Below are the defect formation energy and maximum gap near the Fermi level of 7 silicon vacancies in crystals that contain oxygen. All values come from calculations with r2SCAN in GPAW 26.7.0.

| crystal | crystal structure | defect | defect formation energy (eV) | max. gap near the Fermi level (eV) |
|---|---|---|---|---|
| Zn2Si2GeO8 | C2/m | Si vacancy, cell of 25 atoms | 12.52 | 2.54 |
| MgSiO3 | R3c | Si vacancy, cell of 39 atoms | 13.80 | 5.95 |
| Al2SiO5 | P-1 | Si vacancy (site 1 of 2), cell of 31 atoms | 14.78 | 4.27 |
| SiO2 | I-42d | Si vacancy, cell of 23 atoms | 7.37 | 4.13 |
| Si2GeSnO8 | Cmm2 | Si vacancy (site 2 of 2), cell of 23 atoms | 14.51 | 3.04 |
| Si3SnO8 | C2 | Si vacancy (site 1 of 2), cell of 23 atoms | 16.35 | 2.11 |
| TiSiO4 | F-43m | Si vacancy, cell of 23 atoms | 17.46 | 3.63 |

For these crystals, knowing the maximum gap near the Fermi level says little about the defect formation energy. Of all entries, the Si vacancy in TiSiO4 shows the highest defect formation energy and the Si vacancy in SiO2 the lowest, with 17.46 eV and 7.37 eV respectively.